This page collects the calculated distance to the site's neighbours and change in volume per atom of 9 point defects in crystals that contain arsenic, obtained with MACE-MPA-0+D3(BJ) in MACE 0.3.16.

\begin{tabular}{lrrrr}
\hline
crystal & crystal structure & defect & mean distance to neighbours (Å) & change in volume (\%) \\
\hline
In3AsP2 & P3m1 & 25\% Se & 2.74 & 3.2 \\
As2S3 & P2\_1/c & Te-doped, cell of 40 atoms & 2.66 & 1.9 \\
Al7As6P & Imm2 & Cd-doped, cell of 28 atoms & 2.60 & 2.3 \\
As5P & Aem2 & Se-doped, cell of 36 atoms & 2.57 & 0.6 \\
AlGa3As2P2 & Cm & Cd-doped, cell of 32 atoms & 2.55 & 1.5 \\
Al7Sb3As4 & R3m & Ga-doped, cell of 42 atoms & 2.50 & 0.1 \\
Al2AsP & R3m & Ge-doped, cell of 28 atoms & 2.45 & 0.5 \\
AlIn2As2P & Cm & 16.7\% Fe & 2.37 & -0.8 \\
HfCdAs2O8 & I-4m2 & Ge-doped, cell of 36 atoms & 1.77 & 0.0 \\
\hline
\end{tabular}

The distance to the site's neighbours ranges from 1.77 Å for Ge-doped HfCdAs2O8 to 2.74 Å for In3AsP2 with 25% Se. On the whole, the change in volume per atom is larger where the distance to the site's neighbours is larger. Te-doped As2S3 and Cd-doped Al7As6P are an exception. With 2.66 Å against 2.60 Å, Te-doped As2S3 has the larger distance to the site's neighbours, yet its change in volume per atom of 1.9 % is smaller than the 2.3 % of Cd-doped Al7As6P.